The mean nearest-neighbour distance and formation energy of 10 crystals that contain carbon were obtained from r2SCAN calculations performed with GPAW and are collected in the table.

```
crystal	structure	mean nearest-neighbour distance (Å)	formation energy (eV/atom)
Ga4C	Pm-3m	2.3348	0.74
Zr2CN	P3m1	2.3025	-1.55
NbAlC2	P4/mmm	2.1897	-0.16
TiNbCN	P4/mmm	2.1807	-1.21
NbMoCN	Pm	2.1739	-0.58
TaSiSnC	Pmm2	2.1359	0.54
Ta3B2C	Amm2	1.9679	-0.41
MoSi2C3	P3m1	1.9151	0.06
YB2C2	P4/mbm	1.7519	-0.59
OsC2	Pmmn	1.6039	0.92
```

From the values obtained, no clear connection between the formation energy and the mean nearest-neighbour distance is found.